Films with (11-20) faces: electron affinity and minimum direct gap

The table below lists the electron affinity and minimum direct gap of 15 films with (11-20) faces, calculated with PBEsol in Quantum ESPRESSO 7.5.

| crystal | crystal structure | film | electron affinity (eV) | minimum direct gap (eV) |
|---|---|---|---|---|
| Ga3As2N(11-20) | P3m1 | 7.5 Å | 4.3 | 0.8 |
| Al5Sb4As(11-20) | R3m | 4.3 Å | 3.8 | 1.6 |
| AlAs(11-20) | wurtzite | 10.0 Å | 4.0 | 1.7 |
| Na3YCl6(11-20) | R-3 | 10.5 Å | 2.6 | 4.4 |
| ScAlN2(11-20) | P3m1 | 8.3 Å | 2.2 | 2.2 |
| MgZnSe2(11-20) | P3m1 | 8.2 Å | 3.7 | 2.4 |
| Si(11-20) | R-3 | 7.0 Å, H-capped | 3.6 | 1.3 |
| YTeF(11-20) | R-3m | 8.2 Å | 3.6 | 1.4 |
| Cd5Te4Se(11-20) | R3m | 4.5 Å | 3.5 | 1.9 |
| KNaI2(11-20) | R-3m | 4.7 Å | 2.0 | 3.7 |
| BaHfS3(11-20) | P3m1 | 4.4 Å | 2.6 | 2.9 |
| Mg3Te2S(11-20) | P3m1 | 4.4 Å | 3.1 | 2.7 |
| Al2GaAsP2(11-20) | P3m1 | 7.8 Å | 4.3 | 1.4 |
| MgTe(11-20) | – | 9 Å, Te at the surface | 3.3 | 2.7 |
| Li2BrCl(11-20) | – | 8 Å, Cl at the surface | 1.9 | 5.3 |

A comparison of group means shows that the 4 crystals that contain arsenic average 4.1 eV in electron affinity, and the others 2.9 eV. Crystals with a larger minimum direct gap tend to have a smaller electron affinity, although the relation is not strict. Against this tendency, AlAs(11-20) has a larger minimum direct gap than Si(11-20) (1.7 eV and 1.3 eV) but a larger electron affinity (4.0 eV and 3.6 eV). The comparison between Mg3Te2S(11-20) and ScAlN2(11-20) yields an additional exception, since Mg3Te2S(11-20) combines the larger minimum direct gap (2.7 eV versus 2.2 eV) with an electron affinity that is larger than that of ScAlN2(11-20) (3.1 eV versus 2.2 eV).